Calculated density, mean nearest-neighbour distance and band gap for crystals that contain silicon

Listed below are the density, mean nearest-neighbour distance and band gap of 10 crystals that contain silicon. All values were calculated with PBE+D3 using SIESTA.

| crystal | density (g/cm³) | mean nearest-neighbour distance (Å) | band gap (eV) |
|---|---|---|---|
| SiS2 (P2_1/c) | 2.21 | 2.1601 | 2.8 |
| SiPbO3 (cubic perovskite) | 9.00 | 2.0245 | 1.2 |
| SiGe5Sn2 (I-4) | 4.94 | 2.5185 | 0.0 |
| SiSe2 (Ibam) | 3.69 | 2.3186 | 1.6 |
| SiO2 (I4_1/amd) | 3.78 | 1.7679 | 5.8 |
| Al2Ga2SiO8 (C2/m) | 4.40 | 1.8334 | 3.2 |
| CdSiN2 (R3m) | 5.64 | 1.8449 | 0.0 |
| Na2SiO3 (Cmc2_1) | 2.61 | 1.8564 | 4.0 |
| SiO2 (C2) | 1.95 | 1.6386 | 6.3 |
| Na4SiGeO6 (Cm) | 2.95 | 1.8941 | 3.3 |

SiGe5Sn2 has the largest mean nearest-neighbour distance of the table, 2.5185 Å, and SiO2 (C2) the smallest, 1.6386 Å. A tendency is seen for the band gap to be smaller in crystals whose mean nearest-neighbour distance is larger. An exception is SiS2: its mean nearest-neighbour distance is larger than that of CdSiN2 (2.1601 Å against 1.8449 Å), yet its band gap is larger (2.8 eV against 0.0 eV).